# The band gap on the k-point mesh, net spin moment per atom and formation energy of crystals that contain oxygen

The table below gives the band gap on the k-point mesh, net spin moment per atom and formation energy of 7 crystals that contain oxygen, calculated with PBE+U in VASP 6.6.1. Zero stands for any gap under 0.1 eV. The mean atomic mass requires no calculation, being determined by the formula.

| crystal | gap on the k-point mesh (eV) | mean atomic mass (u) | net moment per atom (μB) | formation energy (eV/atom) |
|---|---|---|---|---|
| NiS2O5 (C2/c) | 3.23 | 25.4 | 0.00 | -1.49 |
| RbK3Ni2O4 (Cccm) | 1.21 | 38.4 | 0.00 | -1.15 |
| CsTlCoO2 (Cccm) | 0.00 | 85.6 | 0.00 | -1.03 |
| Li2MnOF3 (C2/m) | 1.67 | 20.3 | 0.57 | -2.82 |
| V4Mn2Ni3O18 (P-1) | 0.74 | 28.8 | 0.37 | -1.83 |
| Rb3Co2O4 (Cmcm) | 0.99 | 48.7 | 0.33 | -1.45 |
| Sr7NiPt2O12 (R32) | 2.35 | 57.0 | 0.09 | -2.45 |

There is a general tendency for a higher formation energy to be accompanied by a smaller net spin moment per atom. The tendency does not hold for V4Mn2Ni3O18 and Sr7NiPt2O12. Here the crystal with the higher formation energy, V4Mn2Ni3O18 (-1.83 eV/atom against -2.45 eV/atom), has the larger net spin moment per atom (0.37 μB against 0.09 μB).